# Notes on crystals that contain ruthenium: Debye temperature, elastic constant C13 and elastic constant C12

Below are 13 crystals that contain ruthenium. For each, the Debye temperature, elastic constant C13 and elastic constant C12 were calculated with SevenNet-0, using SevenNet 0.13.0.

```
crystal       structure  elastic Debye temperature (K)  C13 (GPa)  C12 (GPa)
MnAl2Ru          P4/mmm                         413.74      92.34       78.9
Ti2RuBiO6            R3                         311.91     105.01      109.8
TaCo2Ru          P4/mmm                         314.58     190.65      208.8
ThRu2Ge2         I4/mmm                         221.16     116.48      112.4
HfNbRu2Mo4       P4/mmm                         188.13     224.78      188.7
Au4Ru              R-3m                         153.67      89.97      134.3
Co2Ru3Mo3           R32                         342.95     233.26      207.7
NiRuSi4            R-3m                         113.11     138.61      136.4
NiCuRu             P3m1                         317.70     100.15      152.2
CoRuSiGe           P4mm                         223.59     180.49      149.3
PdRuSn8           I-4c2                         134.42      45.83       55.0
Co2Ni2RuSi10       I4mm                         259.88     148.21      131.0
Ir3RuO8             R-3                         450.32     206.46      211.4
```

At the top of the range lies Ir3RuO8, with an elastic constant C12 of 211.4 GPa. At the bottom lies PdRuSn8, with 55.0 GPa. Crystals with a higher elastic constant C12 tend to have a higher elastic constant C13 as well. The rule is not strict. Not every pair follows this. NiCuRu has an elastic constant C12 of 152.2 GPa, and Co2Ni2RuSi10 one of 131.0 GPa. The elastic constant C13 of NiCuRu is lower, however, at 100.15 GPa compared with 148.21 GPa. Au4Ru is a further exception. Its elastic constant C12 is higher than that of Ti2RuBiO6, 134.3 GPa against 109.8 GPa. Yet its elastic constant C13 is lower, 89.97 GPa against 105.01 GPa. The mean elastic constant C12 is 174.2 GPa among the 4 crystals that contain cobalt. It is 131.0 GPa among all other entries.

Such calculations do not settle whether these crystals can all be made. Some have only been described on paper.